### Volume per atom and density for a set of crystals that contain palladium

For this exercise I calculated the volume per atom and density of 16 crystals that contain palladium with r2SCAN, running the unnamed code, and collected the results in the table below. I did not calculate the mean atomic mass. It comes directly from the chemical formula.

| crystal | structure | mean atomic mass (u) | volume per atom (Å³) | density (g/cm³) |
|---|---|---|---|---|
| NaPdPb | Fmmm | 112.2 | 22.3 | 8.36 |
| Ti4PdPt3Ge4 | P-43m | 97.8 | 17.5 | 9.30 |
| CaPd5Se | P4/mmm | 93.0 | 17.1 | 9.03 |
| MnInAgPd | F-43m | 96.0 | 17.0 | 9.36 |
| AgPd2Sn | Heusler | 109.9 | 16.7 | 10.92 |
| PdPtGe2 | Pmn2_1 | 111.7 | 16.3 | 11.39 |
| Ti3Pd | Cu3Au type | 62.5 | 16.3 | 6.39 |
| NiAuPd4Sn2 | Pmmm | 114.8 | 15.9 | 12.02 |
| PdPtSiGe | Pmn2_1 | 100.6 | 15.6 | 10.68 |
| NiPd2PtGe4 | Pm | 94.6 | 15.5 | 10.13 |
| Ba6Pd5O15 | R32 | 61.4 | 15.3 | 6.66 |
| NbPd3 | I4/mmm | 103.0 | 15.3 | 11.21 |
| Pd3Pt3SiGe2 | Pm | 119.8 | 15.1 | 13.21 |
| Ti3CoPd2Ge3 | Amm2 | 70.4 | 14.9 | 7.87 |
| PdPtSi | P-62m | 109.9 | 14.4 | 12.66 |
| Mn4Co3Pd | P4/mmm | 62.9 | 12.4 | 8.42 |

The density and volume per atom columns show no clear relation to each other. To get the density, I divide the mean atomic mass by the volume per atom. If the mass is in u and the volume in Å³, a factor of 1.6605 converts the result to g/cm³. A similar density does not guarantee a similar volume per atom. For NaPdPb I get 8.36 g/cm³ and 22.3 Å³, for Mn4Co3Pd 8.42 g/cm³ and 12.4 Å³.